Calculated shear modulus, elastic constant C44 and elastic constant C11 for crystals of space group Pm-3m

Here you will find 7 crystals of space group Pm-3m together with their shear modulus, elastic constant C44 and elastic constant C11. Every value comes from a PBE calculation run in SIESTA.

| crystal | shear modulus (GPa) | C44 (GPa) | C11 (GPa) |
|---|---|---|---|
| GaBi3Br3 | 8.8 | 1.8 | 82.7 |
| Mg3GaAs | 13.1 | 7.3 | 71.7 |
| Mg3GaP | 19.1 | 13.2 | 83.8 |
| Sc3GeSn | 38.5 | 21.0 | 178.6 |
| Mg3GaN | 51.8 | 60.8 | 126.5 |
| Sc3SnC | 82.2 | 77.7 | 220.6 |
| Fe3SnC | 123.8 | 104.2 | 436.3 |

There is a general trend in the table for the elastic constant C11 to be higher where the elastic constant C44 is higher. An example that goes the other way: the elastic constant C44 of Mg3GaAs (7.3 GPa) is higher than that of GaBi3Br3 (1.8 GPa), and still Mg3GaAs has a lower elastic constant C11, 71.7 GPa compared with 82.7 GPa.